Calculated effective electron mass and band gap of crystals that contain yttrium

We calculate effective electron mass and band gap for 8 crystals that contain yttrium with r2SCAN, using Quantum ESPRESSO, and list them below. These calculations use structures relaxed earlier with PBE. Unlike the other values, the mean atomic mass follows directly from the formula.

```
crystal    structure  mean atomic mass (u)  electron mass (mₑ)  band gap (eV)
LaYBr3Cl3        P-6                  71.7                1.15          4.047
LaYCl6           P-6                  55.1                1.30          4.750
YScB2O6          R-3                  25.1                1.74          5.184
LaYCl6           P-3                  55.1                1.45          4.713
LaYBr6           P-6                  88.4                1.45          3.559
LaYBr3Cl3         P3                  71.7                1.25          4.049
LaYAl2O6         R32                  37.8                1.78          5.279
LaYSc2O6       P-3m1                  41.4                0.96          3.751
```

The band gap ranges from 3.559 eV for LaYBr6 to 5.279 eV for LaYAl2O6. A higher mean atomic mass mostly comes with a smaller band gap. Compare LaYBr3Cl3 (P3) with LaYSc2O6: the mean atomic mass of LaYBr3Cl3 (P3) is higher at 71.7 u (against 41.4 u), but its band gap of 4.049 eV is larger than the 3.751 eV of LaYSc2O6. Crystals that contain bromine (3 in the table) average 3.885 eV in band gap, against 4.735 eV for the others.